Computed minimum optical phonon frequency, maximum zone-centre phonon frequency without LO shift and density of crystals of space group P4/mmm that contain phosphorus

This table lists the minimum optical phonon frequency, maximum zone-centre phonon frequency without LO shift and density of 11 crystals of space group P4/mmm that contain phosphorus, as calculated with PBEsol in VASP 6.6.1.

| crystal | min. optical phonon at Γ (cm⁻¹) | max. phonon at Γ, no LO shift (cm⁻¹) | density (g/cm³) |
|---|---|---|---|
| SrCaPBr | 69 | 211 | 3.60 |
| CsZn4P3 | 49 | 315 | 4.89 |
| CsMg4As2P | 41 | 318 | 3.32 |
| RbMg4As2P | 43 | 319 | 3.03 |
| KMg4As2P | 48 | 320 | 2.71 |
| NaMg4As2P | -26 | 322 | 2.70 |
| YScP2 | 132 | 337 | 4.03 |
| Ba6SbPN2 | -177 | 353 | 5.24 |
| GaPt5P | 62 | 364 | 17.16 |
| Mg3Ag2P2S | 44 | 365 | 4.51 |
| CsBe4P3 | 74 | 610 | 3.28 |

Of all entries, GaPt5P has the highest density, at 17.16 g/cm³, and NaMg4As2P the lowest, at 2.70 g/cm³. For this set of crystals, maximum zone-centre phonon frequency without LO shift and density vary without any clear connection.

A similar maximum zone-centre phonon frequency without LO shift does not imply a similar density: GaPt5P and Mg3Ag2P2S have 364 cm⁻¹ and 365 cm⁻¹, but 17.16 g/cm³ and 4.51 g/cm³. Down the group, with all else equal, the density rises step by step: NaMg4As2P 2.70 g/cm³, KMg4As2P 2.71 g/cm³, RbMg4As2P 3.03 g/cm³, CsMg4As2P 3.32 g/cm³. Imaginary phonon frequencies are listed as negative values in this table. Any such entry means the structure is unstable as given.